On the mean nearest-neighbour distance and Debye temperature of crystals of space group P3m1

The following table gives the mean nearest-neighbour distance and Debye temperature of 8 crystals of space group P3m1. Every value in it was calculated with PBE in VASP 6.6.1.

| crystal | mean nearest-neighbour distance (Å) | elastic Debye temperature (K) |
|---|---|---|
| Hg3TeSeS | 2.68 | 141 |
| Cd3Te2Se | 2.77 | 163 |
| KTiTlF6 | 2.14 | 170 |
| ZnCd2HgSe4 | 2.62 | 178 |
| GaIn2Sb2P | 2.65 | 229 |
| CaTiSeO2 | 2.17 | 401 |
| GaBP2 | 2.09 | 602 |
| Al2InN3 | 1.93 | 609 |

Where the mean nearest-neighbour distance is larger, the Debye temperature is mostly lower. I would point to GaIn2Sb2P and KTiTlF6 as a case that goes against this. Although GaIn2Sb2P has the larger mean nearest-neighbour distance (2.65 Å, compared with 2.14 Å), its Debye temperature (229 K) is higher than that of KTiTlF6 (170 K).

The mean nearest-neighbour distance hardly separates KTiTlF6 from CaTiSeO2, at 2.14 Å and 2.17 Å, while the Debye temperature does, at 170 K and 401 K. The mean nearest-neighbour distance ranges from 1.93 Å for Al2InN3 up to 2.77 Å for Cd3Te2Se.